Gap between filled and empty levels and maximum atomic spin moment of selected point defects in crystals that contain phosphorus

For 7 point defects in crystals that contain phosphorus we give the gap between filled and empty levels and maximum atomic spin moment. All values were computed with r2SCAN using the unnamed code. The geometries used here come from relaxations with PBE.

\begin{tabular}{lrrrr}
\hline
crystal & crystal structure & defect & gap between filled and empty levels (eV) & max. spin moment of an atom (μB) \\
\hline
Al5As3P2 & R3m & Al-on-P antisite (site 2 of 2), cell of 70 atoms & 0.0 & 0.25 \\
In2PN & P-4m2 & P vacancy, cell of 31 atoms & 0.0 & 0.06 \\
SrFe2P4O14 & P-1 & Fe vacancy (site 2 of 2), cell of 41 atoms & 0.0 & 3.88 \\
TiPN3 & Amm2 & C-doped, cell of 30 atoms & 0.6 & 0.29 \\
In2PO5 & P-1 & N-doped, cell of 32 atoms & 0.8 & 0.07 \\
KCrP2S7 & C2 & 4.76\% As & 1.3 & 2.72 \\
Al2P3H3O9 & P6\_3/m & F-doped, cell of 34 atoms & 2.2 & 0.11 \\
\hline
\end{tabular}

Across this table, the gap between filled and empty levels gives no clear guide to the maximum atomic spin moment.